The ionisation energy, electron affinity and band gap shown below were computed for 10 films with (10-10) faces using PBE in SIESTA. Structural relaxation had been carried out beforehand with PBEsol, and these structures were used without change.

```
crystal         crystal structure                    film  ionisation energy (eV)  electron affinity (eV)  band gap (eV)
GaInO3(10-10)            P6_3/mmc                   8.6 Å                    6.04                    4.83          1.208
InN(10-10)               wurtzite                   9.2 Å                    4.99                    4.53          0.458
HgTe(10-10)              wurtzite                  15.9 Å                    4.86                    4.37          0.488
ScAlN2(10-10)                R-3m                   5.3 Å                    4.36                    3.89          0.472
GaN(10-10)               wurtzite                   8.3 Å                    5.56                    3.82          1.734
CuH(10-10)               wurtzite                   9.8 Å                    4.38                    3.80          0.580
ScInN2(10-10)                R-3m                   3.8 Å                    4.16                    3.61          0.546
SiGe(10-10)              wurtzite        16.9 Å, H-capped                    4.29                    3.56          0.729
Sc2InN3(10-10)              P-3m1                   8.4 Å                    3.42                    3.09          0.330
ScAl2N3(10-10)                  –  8 Å, Sc at the surface                    3.21                    1.27          1.938
```

At one end of the range stands GaInO3(10-10), with an ionisation energy of 6.04 eV, and at the other ScAl2N3(10-10), with 3.21 eV. A larger electron affinity generally goes along with a higher ionisation energy in this set. Among the departures from this tendency is HgTe(10-10). Its electron affinity of 4.37 eV exceeds the 3.82 eV of GaN(10-10), whereas its ionisation energy (4.86 eV) is lower than the 5.56 eV found for GaN(10-10).